Table of distance to the site's neighbours and substitution energy for oxygen-doped crystals

We look at 9 oxygen-doped crystals in this table. The distance to the site's neighbours and substitution energy were calculated with rVV10, using the unnamed code.

| crystal | crystal structure | defect | mean distance to neighbours (Å) | substitution energy (eV) |
|---|---|---|---|---|
| W2N3 | P6_3/mmc | O-doped, cell of 40 atoms | 2.0890 | -3.09 |
| TaS2 | P6_3/mmc | O-doped, cell of 24 atoms | 2.1002 | -1.77 |
| GeSe | Pnma | O-doped, cell of 32 atoms | 2.0423 | -1.45 |
| WMo3S8 | P-6m2 | O-doped, cell of 36 atoms | 2.1049 | -1.30 |
| InSbS | C2/m | O-doped, cell of 36 atoms | 2.1780 | -0.99 |
| BP | R3m | O-doped, cell of 50 atoms | 1.5802 | -0.16 |
| MnCl2 | R-3m | O-doped, cell of 36 atoms | 1.9713 | -0.11 |
| BN | P-6m2 | O-doped, cell of 48 atoms | 1.4954 | 1.33 |
| C | R-3m | O-doped, cell of 64 atoms | 1.5015 | 2.84 |

Compare the substitution energy with the distance to the site's neighbours. On the whole, a higher substitution energy comes with a smaller distance to the site's neighbours. Take O-doped InSbS and O-doped W2N3. The substitution energy of O-doped InSbS is higher, -0.99 eV against -3.09 eV. But its distance to the site's neighbours is larger, 2.1780 Å against 2.0890 Å. The substitution energy spans a range from -3.09 eV for O-doped W2N3 to 2.84 eV for O-doped C. Each defect is neutral. Its energy is counted for atoms exchanged with the pure elements.